## Point defects in crystals that contain lithium: maximum gap near the Fermi level, change in volume per atom, substitution energy and distance to the site's neighbours

Using VASP with LDA, we calculated the maximum gap near the Fermi level, change in volume per atom, substitution energy and distance to the site's neighbours for 7 point defects in crystals that contain lithium. The table shows what came out.

| crystal | crystal structure | defect | max. gap near the Fermi level (eV) | change in volume (%) | substitution energy (eV) | mean distance to neighbours (Å) |
|---|---|---|---|---|---|---|
| LiAlO2 | R-3m | Na-doped, cell of 64 atoms | 6.7 | 1.5 | 1.24 | 2.144 |
| LiAsO3 | R-3 | Ge-doped, cell of 40 atoms | 3.8 | 0.1 | 0.95 | 1.888 |
| LiAgCl2 | I4_1/amd | K-doped, cell of 32 atoms | 1.5 | 2.7 | −2.73 | 2.804 |
| RbLiO | P6_3/mmc | Hg-doped, cell of 24 atoms | 1.5 | 8.8 | 3.69 | 2.308 |
| LiZnP | half-Heusler | Mg-doped, cell of 48 atoms | 1.1 | 1.2 | 1.85 | 2.474 |
| SrLi2GeS4 | I-42m | Bi-doped, +0.8% biaxial strain in the (001) plane, cell of 32 atoms | 1.1 | 2.0 | 2.24 | 2.531 |
| Li3Bi | P6_3/mmc | Sb-doped, cell of 24 atoms | 0.3 | −1.2 | −0.38 | 2.868 |

The maximum gap near the Fermi level spans from 0.3 eV for Sb-doped Li3Bi to 6.7 eV for Na-doped LiAlO2. As a rule of thumb for this table, the maximum gap near the Fermi level is smaller in crystals whose distance to the site's neighbours is larger. Not every pair fits. K-doped LiAgCl2 has a distance to the site's neighbours of 2.804 Å and Mg-doped LiZnP one of 2.474 Å, so the distance to the site's neighbours of K-doped LiAgCl2 is larger, but the maximum gap near the Fermi level of K-doped LiAgCl2 is larger: 1.5 eV, compared with 1.1 eV for Mg-doped LiZnP. Averaged over the 3 crystals that contain oxygen, the maximum gap near the Fermi level is 4.0 eV. For the rest it is 1.0 eV.